Mean nearest-neighbour distance, density of states near the Fermi level and work function: results for films with (100) faces that contain germanium

We ran PBEsol calculations in Quantum ESPRESSO 7.5 for 10 films with (100) faces that contain germanium. The table shows the resulting mean nearest-neighbour distance, density of states near the Fermi level and work function.

```
crystal	crystal structure	film	mean nearest-neighbour distance (Å)	DOS within 0.2 eV of the Fermi level (states/eV per atom)	work function (eV)
SrPd2Ge2(100)	I4/mmm	8.7 Å	2.6063	0.573	3.9
LaPd2Ge2(100)	I4/mmm	4.3 Å	2.5496	0.831	4.1
TiVSi3Ge(100)	C2	6.2 Å	2.4881	0.692	4.3
TiTaSi2Ge2(100)	C2	6.4 Å	2.5738	0.567	4.4
Si2GeC(100)	P-4m2	15.6 Å	2.0564	0.110	4.4
NiPdGe2(100)	Pmn2_1	5.3 Å	2.3539	0.444	4.4
TiNiGe2(100)	Pmn2_1	3.9 Å	2.4342	0.622	4.5
CoPdGe2(100)	Pmn2_1	6.8 Å	2.3290	0.579	4.6
Pd2SiGe(100)	Pmn2_1	5.2 Å	2.4088	0.393	4.6
CdGeTe2(100)	–	12 Å, Cd at the surface	2.8795	0.359	4.7
```

CdGeTe2(100) has the largest mean nearest-neighbour distance, at 2.8795 Å. Si2GeC(100) has the smallest mean nearest-neighbour distance, at 2.0564 Å. There is no clear trend between mean nearest-neighbour distance and work function among these crystals.